### Computed effective electron mass and minimum direct gap for sheets that contain germanium

We calculated the effective electron mass and minimum direct gap of 8 sheets that contain germanium with PBE+D3(BJ), using GPAW, and list them in the following table.

| crystal | form | electron mass (mₑ) | minimum direct gap (eV) |
|---|---|---|---|
| ZrGeTe4 | single layer | 0.44 | 0.70 |
| GeAsSe | 2 layers | 0.48 | 1.73 |
| Ge2CO2 | 4 layers | 0.28 | 1.47 |
| GePbAs2 | single layer | 0.19 | 0.69 |
| GeSn3Se4S4 | 2 layers | 0.36 | 0.43 |
| GeP | single layer | 0.26 | 1.78 |
| GeSn2Se4S2 | single layer | 0.34 | 0.38 |
| GeS2 | 4 layers | 0.23 | 1.37 |

The largest effective electron mass in the table belongs to GeAsSe (0.48 mₑ), the smallest effective electron mass to GePbAs2 (0.19 mₑ). Compared across the table, effective electron mass and minimum direct gap follow no evident pattern. A mean effective electron mass of 0.39 mₑ holds for the 3 crystals that contain selenium, compared with 0.28 mₑ for the remaining ones.